Results for films with (010) faces: ionisation energy, electron affinity and band gap

Below you will find ionisation energy, electron affinity and band gap of 6 films with (010) faces. The numbers come from TPSS calculations run in VASP. We did not relax the structures in this step. That had already been done with PBE.

| crystal | crystal structure | film | ionisation energy (eV) | electron affinity (eV) | band gap (eV) |
|---|---|---|---|---|---|
| ZrO2(010) | – | 8 Å, Zr at the surface | 3.61 | 1.42 | 2.190 |
| Zr2HfO6(010) | – | 8 Å, Hf at the surface | 3.80 | 1.64 | 2.159 |
| HfGeN2O(010) | Cc | 6.2 Å | 4.98 | 2.90 | 2.080 |
| Si3Ge(010) | P2_1/m | 7.8 Å, H-capped | 4.92 | 3.15 | 1.765 |
| Sb4Te3Se3(010) | C2/m | 8.3 Å | 5.07 | 3.94 | 1.126 |
| Ge2SnTe3(010) | Cm | 8.6 Å | 4.73 | 4.02 | 0.717 |

The band gap is largest for ZrO2(010), at 2.190 eV, and smallest for Ge2SnTe3(010), at 0.717 eV. There are no exceptions here: the order by electron affinity is exactly the reverse of the order by band gap. The 3 crystals that contain oxygen have a mean band gap of 2.143 eV, against 1.203 eV for the rest.